We calculated the effective electron mass and band gap of 11 crystals of space group Fm-3m with LDA (VWN) in FLEUR MaX-R8.1, and the table summarizes the results. All structures used here were first relaxed with r2SCAN. Unlike the other columns, the mean atomic mass follows from the chemical formula and needs no calculation.

| crystal | electron mass (mₑ) | mean atomic mass (u) | band gap (eV) |
|---|---|---|---|
| Rb2NaRhF6 | 1.807 | 41.08 | 1.784 |
| K2NaRhF6 | 1.778 | 31.81 | 1.834 |
| Tl3SbBr6 | 0.157 | 121.43 | 0.794 |
| Rb2AgBiCl6 | 0.356 | 70.05 | 1.564 |
| NaTl2RhF6 | 0.868 | 64.86 | 1.567 |
| KTi2BiO6 | 0.284 | 43.98 | 1.407 |
| KScTi2O6 | 0.539 | 27.58 | 1.139 |
| Li3Sb | 0.372 | 35.65 | 0.733 |
| Rb2AgSbCl6 | 0.340 | 61.33 | 1.105 |
| KLaTi2O6 | 0.554 | 36.97 | 1.704 |
| Ba2ZrPbO6 | 0.375 | 66.91 | 2.247 |

Of all the crystals listed, Rb2NaRhF6 has the largest effective electron mass, at 1.807 mₑ. The smallest value belongs to Tl3SbBr6, at 0.157 mₑ. The band gap and the effective electron mass tend to go together in this table: a larger band gap usually comes with a larger effective electron mass.

The trend does not hold for KTi2BiO6 and Li3Sb. The band gap is 1.407 eV for KTi2BiO6 and 0.733 eV for Li3Sb, while the effective electron mass is 0.284 mₑ and 0.372 mₑ respectively, so the effective electron mass of KTi2BiO6 is smaller. If we separate out the 3 crystals that contain sodium, their mean effective electron mass comes to 1.484 mₑ, against 0.372 mₑ for the rest.